Calculated mean nearest-neighbour distance, formation energy and lattice parameter c of crystals of space group I-42d that contain sulfur

We calculated the mean nearest-neighbour distance, formation energy and lattice parameter c for 7 crystals of space group I-42d that contain sulfur with r2SCAN+D4 in the unnamed plane-wave code. The results are given in the table.

```
crystal  mean nearest-neighbour distance (Å)  formation energy (eV/atom)    c (Å)
Hg2SeS                                  2.59                      -0.251  12.0478
Ga2SiS                                  2.38                      -0.363  11.1888
GaAuS2                                  2.34                      -0.498  10.5413
AgGaS2                                  2.34                      -0.690  10.3309
Cd2SeS                                  2.57                      -0.799  11.9526
Zn2SeS                                  2.36                      -0.936  11.0026
LiGaS2                                  2.31                      -1.253  10.2473
```

The table showed a tendency for the lattice parameter c to be larger in crystals whose mean nearest-neighbour distance was larger. The series Zn2SeS 11.0026 Å, Cd2SeS 11.9526 Å, Hg2SeS 12.0478 Å replaced a single element by the next one down its group, and each replacement raised the lattice parameter c.